A comparison of elastic constant C11 and Fermi velocity across crystals of three elements

Calculations with HSE06 in the unnamed plane-wave code provide the elastic constant C11 and Fermi velocity of 9 crystals of three elements, which are set out in the table below.

```
crystal	structure	C11 (GPa)	mean Fermi velocity (×10⁵ m/s)
NbWMo2	F-43m	493.0	9.282
RuMoGe	P-6m2	461.1	6.704
TaRuGe	P-6m2	439.2	7.837
NbVMo2	P4/mmm	323.4	7.212
TiTaW2	Heusler	301.3	6.202
NiPt2Sn	P4/mmm	298.9	4.016
ZrCuN2	P3m1	269.2	3.110
Ti2AlMo	P4/mmm	259.2	4.873
MgScCu2	Heusler	110.6	6.027
```

On the whole, crystals with a higher elastic constant C11 also tend to have a higher Fermi velocity, although the tendency is not without exceptions. The comparison between NiPt2Sn and MgScCu2 does not fit this picture. The elastic constant C11 of NiPt2Sn is 298.9 GPa, higher than the 110.6 GPa of MgScCu2, but the Fermi velocity of NiPt2Sn is lower, at 4.016 ×10⁵ m/s compared with 6.027 ×10⁵ m/s.